Phosphorus-doped crystals: computed maximum gap near the Fermi level and maximum atomic spin moment

For 6 phosphorus-doped crystals, maximum gap near the Fermi level and maximum atomic spin moment were calculated with PBEsol in SIESTA. The table sums up what came out. The geometries were taken as relaxed with r2SCAN, a different method from the one used for these results.

```
crystal   crystal structure                     defect  max. gap near the Fermi level (eV)  max. spin moment of an atom (μB)
CrBO3                  R-3c  P-doped, cell of 40 atoms                               0.882                               2.8
ScZnGaO4                R3m  P-doped, cell of 28 atoms                               0.703                               0.6
KYS2                   R-3m  P-doped, cell of 52 atoms                               1.748                               0.5
HfO2                   Pbca  P-doped, cell of 48 atoms                               2.157                               0.5
TiSiC2                   Cm  P-doped, cell of 40 atoms                               0.617                               0.2
Al2Se3                   R3  P-doped, cell of 40 atoms                               1.210                               0.1
```

The largest maximum gap near the Fermi level in the table belongs to P-doped HfO2, at 2.157 eV, and the smallest to P-doped TiSiC2, at 0.617 eV. There is no obvious pattern connecting maximum gap near the Fermi level with maximum atomic spin moment in the table.